**Calculated volume per atom and density of crystals of space group P3m1 that contain oxygen**

This exercise uses calculated data for 14 crystals of space group P3m1 that contain oxygen. The table gives volume per atom and density, obtained with r2SCAN in GPAW 26.7.0. The calculations do not produce the mean atomic mass. That value is fixed by the composition of each crystal.

```
crystal,volume per atom (Å³),density (g/cm³),mean atomic mass (u)
Si2GeSnO8,20.4,2.54,31.29
HfSi2GeO8,21.0,2.87,36.27
Si2GePbO8,20.9,3.07,38.67
CaCdH2Cl2O2,15.5,3.46,32.18
LiGaO2,11.0,4.10,27.17
YAlO3,12.2,4.46,32.78
CaZn2O3,13.5,4.47,36.47
MgSn2O3,18.7,4.58,51.62
ScInO3,11.8,5.87,41.55
ReWMoO9,13.5,6.27,50.83
ZnCdO2,13.9,6.27,52.45
ZrHfTiO6,10.3,7.39,45.95
LaLuO3,14.6,8.21,72.38
Zn2CdHg3O6,15.2,8.56,78.41
```

Of all the crystals, Zn2CdHg3O6 has the highest density, with 8.56 g/cm³. At the other end stands Si2GeSnO8, with 2.54 g/cm³. There is a general trend between the mean atomic mass and the density. It is not strict, but a higher mean atomic mass mostly means a higher density. An example against the trend is HfSi2GeO8 compared with LiGaO2. With 36.27 u against 27.17 u, HfSi2GeO8 has the higher mean atomic mass. Its density, however, is lower: 2.87 g/cm³ against 4.10 g/cm³. The density of a crystal is its mean atomic mass divided by its volume per atom. For HfSi2GeO8 the mean atomic mass is the larger one. Its volume per atom, however, is 21.0 Å³, compared with 11.0 Å³ for LiGaO2. This larger volume makes HfSi2GeO8 the less dense of the two. Some crystals here contain germanium, namely 3 of them. Their density averages 2.83 g/cm³. The rest average 5.79 g/cm³. These results do not show which crystals can actually be made. Some of the crystals are known only from calculations.